### Table of birefringence, minimum direct gap, bulk modulus and electronic permittivity for crystals that contain hafnium

In the table I have put together the birefringence, minimum direct gap, bulk modulus and electronic permittivity of 11 crystals that contain hafnium. I calculated every value myself in VASP at the PBE level.

| crystal | birefringence, extraordinary less ordinary index | minimum direct gap (eV) | bulk modulus (GPa) | electronic relative permittivity |
|---|---|---|---|---|
| HfTiPb2O6 (Fm-3m) | 0.0000 | 2.55 | 169.36 | 7.4 |
| HfAl2SnO6 (P4/mmm) | -0.1767 | 2.24 | 194.63 | 6.8 |
| Hf3Si3N8 (R3) | -0.0826 | 2.77 | 155.36 | 6.5 |
| Sr2HfTiO6 (Fm-3m) | 0.0000 | 2.47 | 166.08 | 5.2 |
| HfO2 (P4_2/mnm) | 0.1355 | 3.90 | 213.17 | 4.6 |
| HfO2 (I4_1/amd) | -0.0223 | 4.68 | 185.02 | 4.1 |
| MgHfO3 (R-3) | -0.1464 | 5.10 | 149.82 | 3.9 |
| K2HfCl6 (Fm-3m) | 0.0000 | 4.10 | 11.51 | 2.8 |
| CsRbHfCl6 (F-43m) | 0.0000 | 4.22 | 9.13 | 2.7 |
| Cs2HfCl6 (Fm-3m) | 0.0000 | 4.25 | 8.64 | 2.7 |
| HfSiO4 (F-43m) | 0.0000 | 4.78 | 108.85 | 2.2 |

When I compared the electronic permittivity with the bulk modulus, a higher electronic permittivity was most of the time linked to a higher bulk modulus. I noticed at least one case that does not fit. With 7.4, the electronic permittivity of HfTiPb2O6 is higher than the 4.6 of HfO2 (P4_2/mnm), but the bulk modulus of HfTiPb2O6 is lower, at 169.36 GPa against 213.17 GPa.